### Poisson's ratio, lattice parameter a and elastic constant C44 of crystals of space group P6_3/mmc

The Poisson's ratio, lattice parameter a and elastic constant C44 of 8 crystals of space group P6_3/mmc were calculated with PBE+D3(BJ) in VASP, and the results are collected in the following table.

| crystal | Poisson's ratio | a (Å) | C44 (GPa) |
|---|---|---|---|
| WO2 | 0.264 | 2.83 | 10.46 |
| MoS2 | 0.207 | 3.15 | 21.01 |
| WS2 | 0.200 | 3.15 | 21.87 |
| WSe2 | 0.191 | 3.28 | 23.45 |
| NbS2 | 0.319 | 3.30 | 5.16 |
| TaSe2 | 0.282 | 3.43 | 8.96 |
| GaTe | 0.236 | 4.08 | 10.81 |
| InTe | 0.265 | 4.31 | 8.84 |

There is a general tendency for the Poisson's ratio to be lower in crystals whose elastic constant C44 is higher, even if not every pair follows it. One exception is TaSe2 compared with InTe. Its elastic constant C44 of 8.96 GPa exceeds the 8.84 GPa of InTe, while its Poisson's ratio of 0.282 is higher than the 0.265 of InTe.

The elastic constant C44 ranges from 5.16 GPa for NbS2 up to 23.45 GPa for WSe2. Along WO2 10.46 GPa, WS2 21.87 GPa, WSe2 23.45 GPa, where only one element is exchanged for its heavier neighbour in the same group, the elastic constant C44 goes up each time.